## Crystals of three elements and their band gaps

Below are 8 crystals of three elements. Their band gaps were calculated with LDA+SOC. The program was GPAW. These calculations start from structures relaxed with r2SCAN+D3(BJ). The mean atomic mass comes from the formula alone. No calculation was needed for it.

| crystal | structure | band gap (eV) | mean atomic mass (u) |
|---|---|---|---|
| ZrSnS4 | P3m1 | 0.9 | 56 |
| ZrHfS4 | P3m1 | 0.8 | 66 |
| Mo2SeS3 | Pm | 0.7 | 61 |
| HfPtS4 | P3m1 | 0.6 | 84 |
| HfTiS4 | P3m1 | 0.3 | 59 |
| Mo2TeS3 | P3m1 | 0.2 | 69 |
| NbW3Se8 | Pmm2 | 0.0 | 106 |
| WMo3Se8 | Pm | 0.0 | 92 |

Averaged over the 3 crystals that contain selenium, the band gap is 0.2 eV. Averaged over the others, it is 0.6 eV. Crystals with a higher mean atomic mass mostly have a smaller band gap. Not every pair follows the trend. For ZrHfS4, the mean atomic mass is 66 u and the band gap is 0.8 eV. For HfTiS4, they are 59 u and 0.3 eV. So ZrHfS4 has the higher mean atomic mass but the larger band gap.